For 14 crystals that contain vanadium, the formation energy and mean nearest-neighbour distance were calculated in VASP with PBE. The results are tabulated here.

| crystal | formation energy (eV/atom) | mean nearest-neighbour distance (Å) |
|---|---|---|
| V4AgBiO12 (P-1) | −2.0449 | 1.7922 |
| VZnSO2 (P4/mmm) | −1.3443 | 2.1252 |
| Ta2VCN2 (Amm2) | −0.8474 | 2.0167 |
| Ta2NbVO10 (Amm2) | −2.6200 | 1.8262 |
| NaLiV2O4 (P-3m1) | −2.2604 | 2.0562 |
| Mg7V (Fm-3m) | 0.1700 | 3.1264 |
| NbV3C4 (P4/mmm) | −0.4744 | 2.0591 |
| Ba2VNiO6 (P4/mmm) | −2.1247 | 2.0947 |
| TiNbV2O8 (Cmmm) | −2.6075 | 1.9610 |
| V4Ni4Si3Sn (P-43m) | −0.2396 | 2.3751 |
| VW2MoSi8 (P4/mmm) | −0.4036 | 2.5793 |
| ZrTi2VSi4 (Pmmm) | −0.4428 | 2.5902 |
| VB (Cmcm) | −0.8553 | 2.0125 |
| V3CrO8 (C2/m) | −2.2706 | 1.9079 |

- A higher formation energy mostly goes with a larger mean nearest-neighbour distance in this table.
- One case against the trend: for V4AgBiO12 the formation energy is −2.0449 eV/atom and the mean nearest-neighbour distance is 1.7922 Å, for TiNbV2O8 the formation energy is −2.6075 eV/atom and the mean nearest-neighbour distance is 1.9610 Å. The higher formation energy here comes with the smaller mean nearest-neighbour distance.
- For Mg7V the mean nearest-neighbour distance is 3.1264 Å, the largest mean nearest-neighbour distance listed. For V4AgBiO12 it is 1.7922 Å, the smallest mean nearest-neighbour distance listed.